Computed lattice parameter a, density and minimum optical phonon frequency of selected crystals with the Heusler structure

For 9 crystals with the Heusler structure, the lattice parameter a, density and minimum optical phonon frequency were calculated in UPET 0.3.1 with PET-OMAD-S. The results are tabulated here.

```
crystal   a (Å)  density (g/cm³)  min. optical phonon at Γ (cm⁻¹)
VGaNi2   5.7230              8.4                            135.0
LiAl2Ni  5.8390              4.0                            216.2
TiAlCu2  5.9568              6.3                            132.2
LiAl2Ru  5.9715              5.1                            226.0
LiPd2Ge  5.9797              9.1                            132.5
NbAlCu2  6.0410              7.4                            140.8
TiZnPd2  6.1367              9.4                            110.8
LiAlAg2  6.2374              6.8                            103.5
ScCdAg2  6.6472              8.4                             97.6
```

In most cases, the minimum optical phonon frequency is lower where the lattice parameter a is larger. LiAl2Ru runs against this: its lattice parameter a is larger than that of VGaNi2 (5.9715 Å against 5.7230 Å), yet its minimum optical phonon frequency is higher (226.0 cm⁻¹ against 135.0 cm⁻¹). The mean minimum optical phonon frequency is 169.6 cm⁻¹ among the 4 crystals that contain lithium and 123.3 cm⁻¹ among the others.